**Listing of lattice parameter c, formation energy and mean nearest-neighbour distance for crystals of space group R3**

Runs with HSE06 in the unnamed code give the lattice parameter c, formation energy and mean nearest-neighbour distance of 7 crystals of space group R3 shown below.

```
crystal    c (Å)  formation energy (eV/atom)  mean nearest-neighbour distance (Å)
CdBiO3     14.84                      -0.956                                 2.16
CdSbO3     14.68                      -1.174                                 2.08
Cd2BiSbO6  14.60                      -1.212                                 2.08
TaNbH2O6   14.37                      -1.964                                 1.54
Li2TaNbO6  13.81                      -2.729                                 1.92
TaNbAg2O6  13.80                      -2.013                                 2.02
Na2TaNbO6  13.68                      -2.659                                 2.00
```

A higher formation energy mostly goes with a larger lattice parameter c. Compare TaNbAg2O6 with Li2TaNbO6: the formation energy of TaNbAg2O6 is higher at -2.013 eV/atom (against -2.729 eV/atom), but its lattice parameter c of 13.80 Å is smaller than the 13.81 Å of Li2TaNbO6.